The following table gives 8 crystals that contain gadolinium together with their band gaps, as obtained from PBEsol calculations run in the unnamed plane-wave code. Do not mistake the mean atomic mass for a computed property, because it comes straight from the formula of each crystal. It is worth knowing that PBEsol usually gives band gaps smaller than those found by measurement.

\begin{tabular}{lrr}
\hline
crystal & mean atomic mass (u) & band gap (eV) \\
\hline
GdAg2 (I4/mmm) & 124 & 0.00 \\
GdN (zinc blende) & 86 & 1.11 \\
GdN (Imm2) & 86 & 1.05 \\
GdPd3 (Pm-3m) & 119 & 0.00 \\
GdN (rock salt) & 86 & 0.00 \\
Gd2O3 (P-3m1) & 72 & 2.97 \\
GdHO2 (P2\_1/m) & 48 & 3.11 \\
GdMn (CsCl type) & 106 & 0.00 \\
\hline
\end{tabular}

If you sort the table by mean atomic mass, you will find that a higher mean atomic mass generally means a smaller band gap.